# Survey of work function and density of states near the Fermi level across single layers

The table lists 9 single layers with their work function and density of states near the Fermi level. All values were calculated with r2SCAN in GPAW. The crystal structures had been relaxed beforehand with PBE.

\begin{tabular}{lrr}
\hline
crystal & work function (eV) & DOS within 0.2 eV of the Fermi level (states/eV per atom) \\
\hline
NbO2 & 7.193 & 0.742 \\
ReWS4 & 4.467 & 0.507 \\
TaMoSe4 & 5.583 & 0.522 \\
TiSnSe2S2 & 6.147 & 0.187 \\
TiWTe4 & 5.146 & 0.499 \\
ReWSe4 & 4.848 & 0.275 \\
In2Te3 & 5.655 & 0.280 \\
ReWTe4 & 4.480 & 0.306 \\
TaNbTe2Se2 & 5.320 & 0.636 \\
\hline
\end{tabular}

In this table, the density of states near the Fermi level and the work function show no clear relation. Among these crystals, the density of states near the Fermi level of NbO2 is highest, namely 0.742 states/eV per atom. That of TiSnSe2S2 is lowest, namely 0.187 states/eV per atom.